Calculations with PET-OMat-S+D3(BJ) in UPET gave the lattice parameter b and formation energy listed here for 17 crystals of space group Pm that contain nitrogen. Mean atomic masses come from the formulas, not from the calculations.

| crystal | b (Å) | formation energy (eV/atom) | mean atomic mass (u) |
|---|---|---|---|
| Sc2Al3B3N8 | 2.993 | -1.194 | 19.7 |
| V3Al3N8 | 3.192 | -0.869 | 24.7 |
| B3As3N8 | 2.799 | 0.059 | 26.4 |
| Nb3Al3N8 | 3.331 | -0.906 | 33.7 |
| Si2GeSn2CN8 | 3.055 | -0.159 | 35.0 |
| Si2Ge3SnN8 | 3.081 | -0.424 | 36.1 |
| YAlGa2N4 | 3.311 | -0.987 | 38.9 |
| SiGeSnN4 | 3.130 | -0.317 | 39.4 |
| HfSi2Ge3N8 | 3.084 | -0.696 | 40.3 |
| HfSi2N4 | 3.057 | -1.226 | 41.5 |
| Zr3HfSi2N8 | 3.275 | -1.305 | 44.3 |
| Ta3B3N8 | 2.976 | -0.589 | 49.1 |
| ScAlIn4N6 | 3.222 | -0.410 | 51.3 |
| Ta3Al3N8 | 3.333 | -1.066 | 52.6 |
| GeSn5N8 | 3.378 | 0.122 | 55.6 |
| AlIn3AsN3 | 3.668 | -0.230 | 61.0 |
| Hf3GeSn2N8 | 3.430 | -0.756 | 68.4 |

Within this table, the formation energy does not follow the mean atomic mass in any clear way. Going down the group gives a formation energy that falls throughout: V3Al3N8 -0.869 eV/atom, Nb3Al3N8 -0.906 eV/atom, Ta3Al3N8 -1.066 eV/atom.